Mean nearest-neighbour distance, energy above the bulk, band gap and layer spacing across sheets that contain bismuth

The table below lists mean nearest-neighbour distance, energy above the bulk, band gap and layer spacing for 9 sheets that contain bismuth. All values are calculated, using r2SCAN+D3(BJ) in VASP.

```
crystal          form  mean nearest-neighbour distance (Å)  energy above the bulk (J/m²)  band gap (eV)  layer spacing (Å)
In2BiAs      2 layers                                2.853                         0.588           0.00             5.2554
Tl2Pt4Bi3I3  2 layers                                2.754                         0.455           0.83             6.1001
BiSbI6       3 layers                                3.041                         0.177           2.30             6.9802
AgBiPCl      3 layers                                2.665                         1.325           0.00             7.2824
BiBrO        2 layers                                2.610                         0.329           2.67             8.2688
BiSbSe3      3 layers                                2.856                         0.325           0.54             9.7377
Bi3Se4       2 layers                                2.900                         0.297           0.00            12.7120
GeSnBi4Se8   2 layers                                2.817                         0.349           0.00            13.5422
MnBi2Te4     2 layers                                2.986                         0.308           0.98            13.8568
```

If you sort by mean nearest-neighbour distance, the energy above the bulk mostly drops as you go. A larger mean nearest-neighbour distance tends to mean a lower energy above the bulk. The trend breaks for In2BiAs and BiBrO. Their mean nearest-neighbour distances are 2.853 Å and 2.610 Å, their energies above the bulk 0.588 J/m² and 0.329 J/m². So In2BiAs has the larger mean nearest-neighbour distance but a higher energy above the bulk.